# Calculated volume per atom and density for crystals that contain boron

The rows hold 9 crystals that contain boron. Their volume per atom and density are calculated values, obtained with PBE in the unnamed plane-wave code. The mean atomic mass was not computed. It is read off the chemical formula.

<table>
<tr><th>crystal</th><th>mean atomic mass (u)</th><th>volume per atom (Å³)</th><th>density (g/cm³)</th></tr>
<tr><td>LiBH3 (cubic perovskite)</td><td>4.2</td><td>5.88</td><td>1.17</td></tr>
<tr><td>Li2B3 (P6_3mc)</td><td>9.3</td><td>7.90</td><td>1.95</td></tr>
<tr><td>Al4BSbP2 (Pmn2_1)</td><td>37.8</td><td>20.87</td><td>3.01</td></tr>
<tr><td>GaB (rock salt)</td><td>40.3</td><td>12.10</td><td>5.53</td></tr>
<tr><td>ZrB2 (I4/mmm)</td><td>37.6</td><td>10.89</td><td>5.74</td></tr>
<tr><td>TaZn2B3 (Pmmm)</td><td>57.4</td><td>16.58</td><td>5.74</td></tr>
<tr><td>W2B5 (F-43m)</td><td>60.2</td><td>11.56</td><td>8.65</td></tr>
<tr><td>TlB (P6_3/mmc)</td><td>107.6</td><td>20.23</td><td>8.83</td></tr>
<tr><td>BBi2 (Pnnm)</td><td>142.9</td><td>23.91</td><td>9.93</td></tr>
</table>

Sort the rows by mean atomic mass, and the volume per atom mostly rises along with it. W2B5 and Al4BSbP2 go against this. W2B5 has the higher mean atomic mass (60.2 u against 37.8 u) but the smaller volume per atom (11.56 Å³ against 20.87 Å³).

PBE usually overestimates volumes slightly. The densities are then slightly underestimated.